## Table of band gaps for crystals that contain hafnium

The table below lists the band gaps of 9 crystals that contain hafnium, calculated with r2SCAN in the unnamed code. The geometries come from an earlier relaxation with PBEsol. The mean atomic mass is not a calculated result but follows directly from the chemical formula.

| crystal | mean atomic mass (u) | band gap (eV) |
|---|---|---|
| HfNb4C5 (R-3m) | 61.02 | 0.00 |
| Hf4Co7Ge6 (Im-3m) | 91.90 | 0.00 |
| Zr2Hf2CN3 (R3m) | 74.18 | 0.00 |
| HfTa3Se3O5 (Pmm2) | 86.52 | 0.00 |
| Hf3Ge3N8 (Pm) | 61.82 | 2.15 |
| ZrHf2Pb3O9 (P4mm) | 80.92 | 2.64 |
| Hf3TiO8 (Pmm2) | 59.28 | 3.08 |
| ZrHf2TiO8 (C222) | 52.01 | 3.46 |
| BaSrZrHfO6 (P4_2/mmc) | 59.07 | 4.05 |

- There is a general tendency for the mean atomic mass to be lower when the band gap is larger.
- Compared with HfNb4C5, ZrHf2Pb3O9 has a larger band gap (2.64 eV versus 0.00 eV) but a higher mean atomic mass (80.92 u versus 61.02 u), contrary to the general pattern.
- A mean band gap of 2.65 eV is found for the 5 crystals that contain oxygen, against 0.54 eV for all others in the table.